Calculated band gap, mean nearest-neighbour distance and density of crystals of space group C2/m that contain sulfur

We ran r2SCAN calculations in VASP 6.6.1 on 7 crystals of space group C2/m that contain sulfur and collected their band gap, mean nearest-neighbour distance and density in the table below. The mean atomic mass column is taken from the formula, not from any of the runs.

```
crystal   band gap (eV)  mean atomic mass (u)  mean nearest-neighbour distance (Å)  density (g/cm³)
WCS                 0.0                 75.97                                2.070            10.62
Na2Ag4S3            0.2                 63.74                                2.579             5.25
Hg2Pb3S5            0.4                118.31                                2.799             8.04
ZrTiS4              0.6                 44.56                                2.406             3.33
BiS2                1.4                 91.03                                2.423             6.05
CdSbS2Br            1.8                 75.64                                2.605             4.98
NaLiY2S4            2.6                 42.00                                2.752             3.24
```

If you sort by density, you will see the band gap fall as the density rises for most of the crystals, though not for every one. An exception to watch for is Hg2Pb3S5. Its density of 8.04 g/cm³ is above the 5.25 g/cm³ of Na2Ag4S3, and still its band gap (0.4 eV) is larger than that of Na2Ag4S3 (0.2 eV).